For this part of the report we calculated the band gaps of 9 crystals that contain lanthanum using WC in GPAW, and the results are collected in the table. All crystal structures come from an earlier relaxation with PBEsol. Unlike the other columns, the mean atomic mass is taken from the formula and not from the calculations.

| crystal | band gap (eV) | mean atomic mass (u) |
|---|---|---|
| LaMg2SbO6 (R-3) | 3.45 | 41 |
| LaZn2SbO6 (R-3) | 2.73 | 49 |
| NaLaZr2O6 (Fm-3m) | 2.67 | 44 |
| LaScAlBiO6 (I-4) | 2.31 | 52 |
| LaTaO4 (P-4m2) | 1.95 | 64 |
| LaCeO3 (P3m1) | 0.00 | 65 |
| LaCu5 (P6/mmm) | 0.00 | 76 |
| La8S (P-62m) | 0.00 | 127 |
| LaYScTl9 (P3m1) | 0.00 | 176 |

Most of the time, the crystals whose band gap is larger are the ones whose mean atomic mass is lower. One case that goes against this is LaZn2SbO6 compared with NaLaZr2O6. With a band gap of 2.73 eV against 2.67 eV, LaZn2SbO6 has the larger band gap, but its mean atomic mass of 49 u is higher than the 44 u of NaLaZr2O6.